# Crystals that contain nitrogen: volume per atom and density

The table lists volume per atom and density for 7 crystals that contain nitrogen, calculated with WC in Quantum ESPRESSO. The mean atomic mass is not a result of the calculations, but follows directly from the chemical formula.

```
crystal	structure	volume per atom (Å³)	density (g/cm³)	mean atomic mass (u)
HfN	rock salt	11.440	13.97	96
Ba3AsN	Pm-3m	30.938	5.38	100
Ba6AsPN2	Fm-3m	30.650	5.19	96
MgSnN2	R3m	14.130	5.02	43
Ga2PN	Pmc2_1	15.332	4.99	46
ScAlN2	P4/mmm	9.968	4.16	25
Si3N4	P6_3/m	10.524	3.16	20
```

There is a general tendency for a higher mean atomic mass to go with a higher density. The comparison of Ba3AsN with HfN runs against the tendency: the mean atomic mass of Ba3AsN is higher (100 u against 96 u), whereas its density is lower (5.38 g/cm³ against 13.97 g/cm³). Each atom in Ba3AsN occupies more volume than in HfN, 30.938 Å³ against 11.440 Å³. Since density is the mean atomic mass divided by this volume, the larger volume makes Ba3AsN the less dense of the two despite its heavier atoms. Among these crystals, HfN has the highest density, 13.97 g/cm³, and Si3N4 has the lowest, 3.16 g/cm³.